# Computed density of states near the Fermi level, surface energy and mean nearest-neighbour distance for films that contain nitrogen

For 7 films that contain nitrogen, the density of states near the Fermi level, surface energy and mean nearest-neighbour distance were calculated with r2SCAN in the unnamed code and are given below.

```
crystal           crystal structure    film  DOS within 0.2 eV of the Fermi level (states/eV per atom)  surface energy (J/m²)  mean nearest-neighbour distance (Å)
ThN(001)                  rock salt   7.7 Å                                                        0.3                  1.298                                2.522
HfN(10-10)                NiAs type  10.8 Å                                                        0.4                  2.221                                2.223
Hf2Ti2C3N(11-20)               R-3m   4.7 Å                                                        0.4                  3.652                                2.140
Hf2TiN3(100)                 P2_1/m  10.8 Å                                                        0.4                  2.616                                2.111
Ta2CN(110)                   Cmc2_1   4.1 Å                                                        0.6                  2.807                                2.076
HfTiNbN3(11-20)                P3m1   9.3 Å                                                        0.4                  2.544                                2.072
VMoN2(11-20)                  P-6m2   4.2 Å                                                        0.7                  2.909                                1.994
```

- In the table, VMoN2(11-20) has the smallest mean nearest-neighbour distance, 1.994 Å, and ThN(001) the largest, 2.522 Å.
- Crystals with a larger mean nearest-neighbour distance tend to have a lower density of states near the Fermi level.
- The trend does not hold for Ta2CN(110) compared with HfTiNbN3(11-20). With a mean nearest-neighbour distance of 2.076 Å against 2.072 Å, Ta2CN(110) still has the higher density of states near the Fermi level, 0.6 states/eV per atom against 0.4 states/eV per atom.
- With almost equal mean nearest-neighbour distances, 2.076 Å and 2.072 Å, Ta2CN(110) and HfTiNbN3(11-20) still differ clearly in density of states near the Fermi level: 0.6 states/eV per atom against 0.4 states/eV per atom.